**Computed c-axis product of resistivity and mean free path, c-axis Drude plasma energy, density of states near the Fermi level and lattice parameter c for a set of crystals of space group P-3m1 that contain nitrogen**

Using the unnamed code, we computed the c-axis product of resistivity and mean free path, c-axis Drude plasma energy, density of states near the Fermi level and lattice parameter c of 9 crystals of space group P-3m1 that contain nitrogen at the r2SCAN level. The results are listed in the table.

| crystal | c-axis product of resistivity and mean free path (×10⁻¹⁶ Ω m²) | c-axis Drude plasma energy (eV) | DOS within 0.2 eV of the Fermi level (states/eV per atom) | c (Å) |
|---|---|---|---|---|
| Hf2CN | 8.3 | 5.8 | 0.3 | 5.50 |
| HfTaN2 | 18.4 | 4.0 | 0.4 | 5.83 |
| Zr2RuN3 | 10.6 | 5.1 | 0.4 | 7.18 |
| Ti3C2N | 19.2 | 4.2 | 0.2 | 7.45 |
| HfTi2CN2 | 16.9 | 4.3 | 0.3 | 7.51 |
| Hf2TiN3 | 9.4 | 7.0 | 0.3 | 7.64 |
| HfNb2CN2 | 10.0 | 6.1 | 0.4 | 7.73 |
| Zr2TiN3 | 8.3 | 7.3 | 0.3 | 7.73 |
| Zr2HfCN2 | 12.8 | 5.7 | 0.3 | 7.99 |

A larger c-axis product of resistivity and mean free path is, for most of the crystals, accompanied by a lower c-axis Drude plasma energy. This trend is not without exceptions. Hf2TiN3 has a larger c-axis product of resistivity and mean free path than Hf2CN (9.4 ×10⁻¹⁶ Ω m² against 8.3 ×10⁻¹⁶ Ω m²), yet its c-axis Drude plasma energy is higher (7.0 eV against 5.8 eV).